Calculated density of states near the Fermi level and work function of films that contain gold

The density of states near the Fermi level and work function of 7 films that contain gold were calculated with PBE, using CP2K, and are collected in the table. Before these calculations, the structures were relaxed with PBEsol.

| crystal | crystal structure | film | DOS within 0.2 eV of the Fermi level (states/eV per atom) | work function (eV) |
|---|---|---|---|---|
| MgAu(110) | – | 9 Å, Mg at the surface | 0.35 | 4.075 |
| Co2CuAuSi4(010) | – | 11 Å, Au at the surface | 0.53 | 4.322 |
| Ni6Cu2AuSn3(10-10) | P-3m1 | 3.6 Å | 0.64 | 4.407 |
| MgCdAu2(110) | – | 9 Å, Cd at the surface | 0.33 | 4.465 |
| Ni2AuSn(110) | Heusler | 8.6 Å | 0.64 | 4.827 |
| CuAu(110) | P4/mmm | 8.0 Å | 0.29 | 5.019 |
| CuAu3(111) | Cu3Au type | 6.9 Å | 0.43 | 5.245 |

The density of states near the Fermi level does not follow the work function in any evident way in these data.